### Maximum atomic spin moments in crystals of space group Im-3 that contain oxygen

This table gives calculated values of the maximum atomic spin moments for 18 crystals of space group Im-3 that contain oxygen. The calculations were carried out with r2SCAN in VASP. All structures had first been relaxed using PBE+U, and these calculations start from the relaxed geometries. The mean atomic mass needs no calculation, since it is determined by the formula of each crystal.

| crystal | mean atomic mass (u) | max. spin moment of an atom (μB) |
|---|---|---|
| MgTi4Co3O12 | 29 | 2.65 |
| NaV3Mn4O12 | 29 | 3.58 |
| NaCr4Co3O12 | 30 | 2.60 |
| CaCr4Cu3O12 | 32 | 2.57 |
| Cr3Co4CuO12 | 32 | 2.90 |
| CaMn4Zn3O12 | 32 | 2.88 |
| SrMn4Cr3O12 | 33 | 3.58 |
| SrMn4Cu3O12 | 34 | 3.39 |
| Mn3CdCo4O12 | 35 | 3.80 |
| LuMn3Cr4O12 | 37 | 3.88 |
| BaMn4Zn3O12 | 37 | 2.95 |
| CaZr4Mn3O12 | 38 | 4.52 |
| V4Mn3TlO12 | 38 | 4.23 |
| Mn7TlO12 | 39 | 3.85 |
| YV4Au3O12 | 54 | 1.72 |
| CaCo3Ir4O12 | 59 | 2.27 |
| SrCo3Ir4O12 | 61 | 2.27 |
| BaCo3Ir4O12 | 64 | 2.26 |

The maximum atomic spin moment ranges from 1.72 μB for YV4Au3O12 to 4.52 μB for CaZr4Mn3O12. Knowing the mean atomic mass of a crystal in this table does not allow a reliable guess at its maximum atomic spin moment. The 10 crystals that contain manganese have a mean maximum atomic spin moment of 3.67 μB, compared with 2.40 μB for the others.